### Calculated density of states near the Fermi level, change in volume per atom and distance to the site's neighbours for point defects in crystals that contain ruthenium

Below are density of states near the Fermi level, change in volume per atom and distance to the site's neighbours for 9 point defects in crystals that contain ruthenium. The values come from PBEsol calculations run in the unnamed plane-wave code.

```
crystal,crystal structure,defect,DOS within 0.4 eV of the Fermi level (states/eV per atom),change in volume (%),mean distance to neighbours (Å)
SrRuP2O8,C2/m,"As-doped, cell of 36 atoms",0.23,1.278,1.7076
KLaRuO4,I4mm,"25% N, +3% biaxial strain in the (001) plane",0.81,-0.403,1.8344
Sr2RuO4,I4/mmm,12.5% Cl,0.46,11.530,2.3170
CoNi4Ru3,P2/m,"Pt-doped, cell of 32 atoms",1.42,1.515,2.6048
IrRuSi2,P4/mmm,"Ni-doped, cell of 32 atoms",0.57,-1.066,2.6895
MnRu2Sb,Heusler,"Sc-doped, cell of 32 atoms",0.51,0.909,2.7159
VRu,CsCl type,"Mo-doped, cell of 32 atoms",1.33,0.940,2.7176
NbRu3,Cu3Au type,25% Zr,1.11,1.372,2.7881
Al2CuRu,P4/mmm,"Sn-doped, cell of 32 atoms",0.30,1.699,2.8178
```

11.530 % for Sr2RuO4 with 12.5% Cl is the largest change in volume per atom listed. The smallest is -1.066 %, for Ni-doped IrRuSi2. Sorting by density of states near the Fermi level does not bring out any clear order in change in volume per atom. Averaged over the 3 crystals that contain oxygen, the change in volume per atom comes to 4.135 %. Over the others it comes to 0.895 %.